The table lists maximum atomic spin moment and volume per atom for 8 crystals of space group R3m. All values were calculated with PBE+U in VASP.

```
crystal     max. spin moment of an atom (μB)  volume per atom (Å³)
Cs2MnNiF6                               4.67                 17.34
Rb2MnNiF6                               4.66                 16.16
K2MnNiF6                                4.65                 15.41
RbFe11O17                               4.29                 13.11
LiAl3Fe2O8                              4.27                  9.85
MgZnFe4O8                               4.27                 10.97
LiCr11O17                               3.39                 12.93
Nb3VPt4O13                              0.22                 13.62
```

A larger volume per atom mostly goes with a larger maximum atomic spin moment here. Compare Nb3VPt4O13 (volume per atom 13.62 Å³, maximum atomic spin moment 0.22 μB) with LiAl3Fe2O8 (volume per atom 9.85 Å³, maximum atomic spin moment 4.27 μB). Nb3VPt4O13 has the larger volume per atom, yet the smaller maximum atomic spin moment. The 5 crystals that contain oxygen have a mean volume per atom of 12.10 Å³, the others a mean of 16.30 Å³.